# Computed density and lattice parameter a for a set of crystals of the CsCl type

This section reports the density and lattice parameter a of 10 crystals of the CsCl type. The values were calculated with VASP 6.6.1, using r2SCAN. The mean atomic mass listed for each crystal is fixed by its formula rather than computed.

| crystal | mean atomic mass (u) | density (g/cm³) | a (Å) |
|---|---|---|---|
| SnTe | 123 | 7.2 | 3.848 |
| SnSe | 99 | 6.6 | 3.669 |
| GdZn | 111 | 8.0 | 3.584 |
| GaGe | 71 | 6.4 | 3.324 |
| TiAl | 37 | 3.9 | 3.175 |
| WS | 108 | 12.7 | 3.042 |
| BAs | 43 | 5.6 | 2.932 |
| ClO | 26 | 3.4 | 2.922 |
| HfN | 96 | 14.6 | 2.795 |
| CO | 14 | 3.0 | 2.494 |

The lattice parameters a range from 2.494 Å for CO to 3.848 Å for SnTe. In general, the mean atomic mass is higher where the lattice parameter a is larger. This does not hold for TiAl compared with HfN. With a larger lattice parameter a, 3.175 Å versus 2.795 Å, TiAl nonetheless has a lower mean atomic mass, 37 u versus 96 u. Similarly, the results for GaGe and WS do not fit the tendency. With 3.324 Å and 3.042 Å, respectively, the lattice parameter a is larger for GaGe, but the mean atomic mass of GaGe, 71 u, is lower than that of WS, 108 u.